# Crystals that contain phosphorus, computed longitudinal speed of sound and estimated Vickers hardness

The table lists longitudinal speed of sound and estimated Vickers hardness for 6 crystals that contain phosphorus. All values were calculated with PET-MAD-S 1.6 in UPET.

| crystal | structure | longitudinal speed of sound (km/s) | estimated Vickers hardness (GPa) |
|---|---|---|---|
| GaIn3Sb3P | Pmm2 | 3.84 | 3.6 |
| Al6Sb2As3P | P31m | 5.47 | 5.5 |
| Al5In2Sb4AsP2 | Cm | 4.74 | 4.6 |
| In6Sb3As2P | Cm | 3.82 | 3.4 |
| Ga4As3P | Pmm2 | 4.94 | 6.4 |
| Ga5SbAs3P | Cm | 4.74 | 6.1 |

A higher estimated Vickers hardness mostly goes with a higher longitudinal speed of sound. Ga4As3P does not follow this. Its estimated Vickers hardness is higher than that of Al6Sb2As3P, 6.4 GPa against 5.5 GPa. Yet its longitudinal speed of sound is lower: 4.94 km/s against 5.47 km/s.